## Overview of ionisation energy, band gap and electron affinity in films that contain oxygen

Below are the ionisation energy, band gap and electron affinity of 20 films that contain oxygen. All values come from PBEsol calculations run in GPAW. Geometries come from a prior relaxation with PBE.

| crystal | crystal structure | film | ionisation energy (eV) | band gap (eV) | electron affinity (eV) |
|---|---|---|---|---|---|
| SrCuO2(001) | Cmcm | 4.0 Å | 4.287 | 0.365 | 3.922 |
| GeSnO4(100) | Cmmm | 9.8 Å | 7.775 | 0.510 | 7.264 |
| ZnO(10-10) | wurtzite | 8.5 Å | 5.905 | 0.983 | 4.922 |
| GeO2(110) | rutile | 9.5 Å | 7.598 | 1.035 | 6.563 |
| TiSiO4(100) | Cmmm | 12.6 Å | 7.619 | 1.228 | 6.391 |
| In2Ge2O7(110) | C2/m | 16.0 Å | 7.413 | 1.445 | 5.968 |
| InGaZnO4(11-20) | R3m | 6.7 Å | 6.474 | 1.464 | 5.010 |
| BaO(110) | rock salt | 11.9 Å | 2.752 | 1.679 | 1.073 |
| LiNO2(010) | Imm2 | 12.9 Å | 6.729 | 1.852 | 4.877 |
| AlGaO3(0001) | R-3 | 4.5 Å | 5.888 | 2.686 | 3.201 |
| TiO2(001) | P4_2/mnm | 5.9 Å | 6.920 | 2.696 | 4.225 |
| Si2SO3(0001) | – | 7 Å, S at the surface | 7.123 | 2.764 | 4.359 |
| Si2N2O(010) | Cmc2_1 | 11.1 Å | 6.610 | 3.080 | 3.530 |
| ZrHfTi2O8(100) | I-4m2 | 3.4 Å | 7.031 | 3.128 | 3.903 |
| Al2O3(11-20) | R3m | 10.6 Å | 6.749 | 3.255 | 3.494 |
| YTaO4(100) | I-4m2 | 8.0 Å | 6.613 | 3.510 | 3.104 |
| MgGeO3(0001) | R-3 | 13.9 Å | 5.829 | 3.614 | 2.215 |
| SiO2(010) | Pna2_1 | 14.3 Å | 8.099 | 3.785 | 4.314 |
| TiGe2O6(001) | C2 | 17.6 Å | 8.162 | 3.888 | 4.275 |
| MgSiO3(0001) | R-3 | 9.1 Å | 5.164 | 4.144 | 1.020 |

At 7.264 eV, the electron affinity of GeSnO4(100) is the largest in the set. The electron affinity of MgSiO3(0001), 1.020 eV, is the smallest. There is a positive tendency: where the electron affinity is larger, the ionisation energy is usually higher. One exception is ZnO(10-10) compared with ZrHfTi2O8(100). Its electron affinity of 4.922 eV exceeds the 3.903 eV of ZrHfTi2O8(100), while its ionisation energy of 5.905 eV is lower than the 7.031 eV of ZrHfTi2O8(100). The electron affinity is almost equal for SrCuO2(001) and ZrHfTi2O8(100), at 3.922 eV and 3.903 eV. Their ionisation energy differs clearly, with 4.287 eV against 7.031 eV.